# Table of band gap, electron affinity and ionisation energy: films that contain sulfur

Below are 19 films that contain sulfur. Their band gap, electron affinity and ionisation energy come from PBE calculations run in VASP. All structures used here come from an earlier relaxation with PBEsol.

```json
[
  {"crystal": "Zn2TeS(11-20)", "crystal structure": "P3m1", "film": "8.1 Å", "band gap (eV)": 2.04, "electron affinity (eV)": 3.41, "ionisation energy (eV)": 5.452},
  {"crystal": "Pb5Te2Se2S(010)", "crystal structure": "R3m", "film": "6.6 Å", "band gap (eV)": 0.55, "electron affinity (eV)": 3.97, "ionisation energy (eV)": 4.514},
  {"crystal": "TlBiS2(11-20)", "crystal structure": "R-3m", "film": "4.1 Å", "band gap (eV)": 1.89, "electron affinity (eV)": 3.04, "ionisation energy (eV)": 4.935},
  {"crystal": "Pb2TeS(010)", "crystal structure": "C2/m", "film": "11.0 Å", "band gap (eV)": 0.22, "electron affinity (eV)": 4.22, "ionisation energy (eV)": 4.441},
  {"crystal": "GaCuSeS(11-20)", "crystal structure": "P3m1", "film": "7.7 Å", "band gap (eV)": 0.73, "electron affinity (eV)": 4.38, "ionisation energy (eV)": 5.112},
  {"crystal": "PdSeS(100)", "crystal structure": "Pca2_1", "film": "5.8 Å", "band gap (eV)": 0.73, "electron affinity (eV)": 4.59, "ionisation energy (eV)": 5.319},
  {"crystal": "Ge5Te4S(010)", "crystal structure": "Cm", "film": "4.1 Å", "band gap (eV)": 0.55, "electron affinity (eV)": 3.95, "ionisation energy (eV)": 4.506},
  {"crystal": "SnSeS(110)", "crystal structure": "Imma", "film": "10.6 Å", "band gap (eV)": 0.57, "electron affinity (eV)": 5.21, "ionisation energy (eV)": 5.783},
  {"crystal": "ZnCd2SeS2(010)", "crystal structure": "Imm2", "film": "6.1 Å", "band gap (eV)": 1.66, "electron affinity (eV)": 3.82, "ionisation energy (eV)": 5.476},
  {"crystal": "Pb3Te2S(100)", "crystal structure": "I4/mmm", "film": "4.5 Å", "band gap (eV)": 1.11, "electron affinity (eV)": 3.59, "ionisation energy (eV)": 4.698},
  {"crystal": "GePbSeS(100)", "crystal structure": "Pmn2_1", "film": "8.0 Å", "band gap (eV)": 0.90, "electron affinity (eV)": 3.69, "ionisation energy (eV)": 4.587},
  {"crystal": "Ba3Ca2S5(110)", "crystal structure": "–", "film": "11 Å, Ca at the surface", "band gap (eV)": 1.42, "electron affinity (eV)": 3.07, "ionisation energy (eV)": 4.491},
  {"crystal": "Pb5Te2S3(11-20)", "crystal structure": "R-3m", "film": "8.6 Å", "band gap (eV)": 1.05, "electron affinity (eV)": 3.53, "ionisation energy (eV)": 4.578},
  {"crystal": "Sn3Se2S(10-10)", "crystal structure": "P-3m1", "film": "7.2 Å", "band gap (eV)": 0.67, "electron affinity (eV)": 4.25, "ionisation energy (eV)": 4.929},
  {"crystal": "InTlS2(11-20)", "crystal structure": "R-3m", "film": "7.7 Å", "band gap (eV)": 1.05, "electron affinity (eV)": 4.43, "ionisation energy (eV)": 5.483},
  {"crystal": "ZnS(110)", "crystal structure": "zinc blende", "film": "15.1 Å", "band gap (eV)": 2.40, "electron affinity (eV)": 3.61, "ionisation energy (eV)": 6.013},
  {"crystal": "NaBiS2(11-20)", "crystal structure": "R-3m", "film": "4.0 Å", "band gap (eV)": 2.33, "electron affinity (eV)": 2.50, "ionisation energy (eV)": 4.834},
  {"crystal": "CdS(110)", "crystal structure": "zinc blende", "film": "10.3 Å", "band gap (eV)": 1.64, "electron affinity (eV)": 4.28, "ionisation energy (eV)": 5.925},
  {"crystal": "Mg2Zn2CdS5(11-20)", "crystal structure": "R3m", "film": "5.9 Å", "band gap (eV)": 2.61, "electron affinity (eV)": 3.41, "ionisation energy (eV)": 6.020}
]
```

Sorting by electron affinity roughly sorts by band gap as well, but in the opposite direction. Compare InTlS2(11-20) and Ge5Te4S(010): the electron affinity is 4.43 eV for InTlS2(11-20) and 3.95 eV for Ge5Te4S(010), while the band gap is 1.05 eV and 0.55 eV. So here the larger electron affinity goes with the larger band gap.